Computed band gaps, crystals of two elements

Entries: 8 crystals of two elements. Columns: band gaps, as calculated with PW91 in SIESTA. Structures were relaxed beforehand with r2SCAN. The mean atomic mass follows directly from the formula and is not a calculated value.

\begin{tabular}{lrrr}
\hline
crystal & structure & mean atomic mass (u) & band gap (eV) \\
\hline
HfO2 & P2\_1/c & 70 & 4.0 \\
Si5Ge3 & Cm & 45 & 0.3 \\
Ag3Sb & Pmm2 & 111 & 0.0 \\
Cd7Pt3 & Im-3m & 137 & 0.0 \\
SiGe3 & Cm & 61 & 0.2 \\
RhRu2 & Cmcm & 102 & 0.0 \\
MgSe & rock salt & 52 & 1.9 \\
Zn7Pt3 & Im-3m & 104 & 0.0 \\
\hline
\end{tabular}

In most cases a larger band gap comes with a lower mean atomic mass. The comparison between HfO2 and Si5Ge3 breaks the pattern. The band gap is 4.0 eV for HfO2 and 0.3 eV for Si5Ge3, but the mean atomic mass of HfO2, 70 u, is higher than the 45 u found for Si5Ge3. As is usual for PW91, the calculated band gaps tend to fall short of measured ones.